The band gap and ionisation energy of 12 films with (001) faces are given below. These values come from calculations with HSE06@PBE in GPAW. All crystal structures had been optimized with PBE before the calculations.

| crystal | crystal structure | film | band gap (eV) | ionisation energy (eV) |
|---|---|---|---|---|
| MgF2(001) | rutile | 6.2 Å | 8.37 | 10.19 |
| KF(001) | rock salt | 10.8 Å | 7.10 | 7.78 |
| HfO2(001) | P2_1/c | 5.3 Å | 6.05 | 8.32 |
| PbSeO3(001) | P2_1/m | 6.4 Å | 4.96 | 6.96 |
| NaLuO2(001) | I4_1/amd | 10.1 Å | 4.49 | 5.77 |
| MgS(001) | rock salt | 10.4 Å | 3.96 | 6.27 |
| Rb5H4Cl(001) | I4/mmm | 9.3 Å | 3.46 | 4.27 |
| Na4SnS4(001) | P-42_1c | 14.0 Å | 3.00 | 6.64 |
| MgZnO2(001) | – | 9 Å, Zn at the surface | 2.92 | 5.94 |
| NaBiO2(001) | C2/c | 7.2 Å | 2.21 | 5.10 |
| KSbS2(001) | C2/c | 11.9 Å | 2.16 | 5.24 |
| MgO(001) | Pm-3n | 9.4 Å | 2.07 | 5.58 |

The band gap ranges from 2.07 eV for MgO(001) to 8.37 eV for MgF2(001). So MgF2(001) has the largest value, and MgO(001) has the smallest. A tendency appears when we sort by the band gap. As the band gap becomes larger, the ionisation energy mostly becomes higher. An example against the trend is NaLuO2(001) compared with Na4SnS4(001). With 4.49 eV against 3.00 eV, NaLuO2(001) has the larger band gap. Its ionisation energy, however, is lower: 5.77 eV against 6.64 eV.